Lattice parameter b and volume per atom of crystals of space group Pmmm that contain oxygen from calculation

The table below lists the lattice parameter b and volume per atom of 7 crystals of space group Pmmm that contain oxygen, calculated at the PBE+U level with VASP.

\begin{tabular}{lrr}
\hline
crystal & b (Å) & volume per atom (Å³) \\
\hline
Sr3Mn4CdO8 & 4.09 & 14.29 \\
Ba2YMn3O7 & 4.08 & 14.60 \\
Sr2GdMn3O7 & 4.04 & 14.02 \\
Ba3CaV4O12 & 5.64 & 12.38 \\
BaSrCoNiO5 & 5.53 & 13.05 \\
Ba2SrMn3O7 & 4.03 & 14.94 \\
CaCuSeO & 4.06 & 18.82 \\
\hline
\end{tabular}

Among the crystals in the table, CaCuSeO has the largest volume per atom (18.82 Å³), whereas Ba3CaV4O12 has the smallest (12.38 Å³). Across the table, the lattice parameter b generally runs opposite to the volume per atom: where the volume per atom is larger, the lattice parameter b is usually smaller. For Ba2YMn3O7 and Sr2GdMn3O7 the tendency does not hold. With 14.60 Å³, the volume per atom of Ba2YMn3O7 is larger than the 14.02 Å³ of Sr2GdMn3O7, yet its lattice parameter b, 4.08 Å, is larger than 4.04 Å. Averaged over the 4 crystals that contain barium, the volume per atom is 13.74 Å³, compared with 15.71 Å³ for the others.